Here are 10 fluorine-doped crystals. For each one the table gives the density of states near the Fermi level, substitution energy, change in volume per atom and distance to the site's neighbours. These are calculated values, from PBEsol runs in the unnamed plane-wave code.

| crystal | crystal structure | defect | DOS within 0.4 eV of the Fermi level (states/eV per atom) | substitution energy (eV) | change in volume (%) | mean distance to neighbours (Å) |
|---|---|---|---|---|---|---|
| Ti2AlN | P6_3/mmc | F-doped, cell of 32 atoms | 0.47 | 1.41 | 0.55 | 2.197 |
| SrCuO2 | P4/mmm | F-doped, cell of 32 atoms | 0.17 | -1.51 | 0.80 | 2.067 |
| Ti2N | I4_1/amd | F-doped, cell of 30 atoms | 0.53 | 1.28 | 0.35 | 2.137 |
| Ba2IrO4 | I4/mmm | F-doped, cell of 35 atoms | 0.41 | -1.28 | 0.88 | 2.264 |
| Nb4O5 | P4_2/nmc | F-doped, cell of 36 atoms | 0.28 | 0.13 | 0.76 | 2.283 |
| Ti2O | CdI2 type | F-doped, cell of 27 atoms | 0.46 | 2.26 | 0.82 | 2.202 |
| HfTi2N3 | P-3m1 | F-doped, cell of 24 atoms | 0.41 | -0.10 | 1.71 | 2.309 |
| NbO | Pm-3m | F-doped, cell of 24 atoms | 0.47 | 1.88 | 0.97 | 2.200 |
| TiTaCN | R3m | F-doped, cell of 28 atoms | 0.36 | -1.24 | 1.32 | 2.384 |
| ZrHf2NbN4 | Cmmm | F-doped, cell of 32 atoms | 0.35 | 0.93 | 1.13 | 2.414 |

F-doped HfTi2N3 has the largest change in volume per atom in the table, at 1.71 %. F-doped Ti2N has the smallest change in volume per atom, at 0.35 %. Crystals with a larger change in volume per atom tend to have a larger distance to the site's neighbours as well. The rule is not strict. F-doped NbO and F-doped Nb4O5 break the pattern. With 0.97 % against 0.76 %, F-doped NbO has the larger change in volume per atom. Its distance to the site's neighbours of 2.200 Å is smaller than the 2.283 Å of F-doped Nb4O5.